Calculated volume per atom, density and formation energy of crystals that contain palladium

So far, 8 crystals that contain palladium have been calculated with r2SCAN in VASP, and their volume per atom, density and formation energy are listed in the table. Unlike the other columns, the mean atomic mass comes from the formula and not from the calculations. Calculations of this kind do not show whether all of these crystals can be made, and some exist only on paper.

| crystal | volume per atom (Å³) | density (g/cm³) | formation energy (eV/atom) | mean atomic mass (u) |
|---|---|---|---|---|
| Pd3W2MoSi3 (I4mm) | 14.447 | 11.074 | 0.013 | 96.3 |
| Cd3Pd (Cu3Au type) | 18.604 | 9.900 | −0.233 | 110.9 |
| NiPdSiGe (Pmn2_1) | 14.120 | 7.815 | −0.373 | 66.5 |
| PdPt3SiGe3 (I4mm) | 15.602 | 12.474 | −0.418 | 117.2 |
| PdPt3As8 (R-3) | 18.125 | 9.857 | −0.546 | 107.6 |
| Na2PdI6 (I4/mmm) | 37.222 | 4.530 | −0.790 | 101.5 |
| ZrPdSi (half-Heusler) | 18.702 | 6.681 | −0.846 | 75.2 |
| YAlPd (P-62m) | 19.903 | 6.183 | −0.918 | 74.1 |

In general, the volume per atom is smaller where the formation energy is higher, with some exceptions. The trend does not hold for Cd3Pd and PdPt3SiGe3. Although Cd3Pd has the higher formation energy (−0.233 eV/atom against −0.418 eV/atom), its volume per atom is larger: 18.604 Å³ against 15.602 Å³.